**Crystals of space group C2/c compared by maximum atomic spin moments**

Calculations with PBE+U, run in VASP, provide the maximum atomic spin moments of the 9 crystals of space group C2/c in the table below. The mean atomic mass in the table follows from the formula rather than from the calculations.

\begin{tabular}{lrr}
\hline
crystal & mean atomic mass (u) & max. spin moment of an atom (μB) \\
\hline
Na4Li2Co3O6 & 25.24 & 2.6 \\
FeSiO3 & 26.39 & 3.8 \\
Na2MnCrO4 & 27.11 & 3.9 \\
LiNiCu2F7 & 29.61 & 1.8 \\
NaMnCu2F7 & 30.73 & 4.7 \\
CoCu2F5 & 35.13 & 2.8 \\
Rb3Cr2O2F7 & 37.53 & 2.2 \\
CrSbO2F2 & 40.62 & 2.9 \\
MnAgW2O8 & 54.87 & 4.0 \\
\hline
\end{tabular}

The maximum atomic spin moment ranges from 1.8 μB for LiNiCu2F7 to 4.7 μB for NaMnCu2F7. We find no clear pattern between the maximum atomic spin moment and the mean atomic mass in these crystals. Crystals that contain manganese, 3 in this table, reach a mean maximum atomic spin moment of 4.2 μB, while the others average 2.7 μB.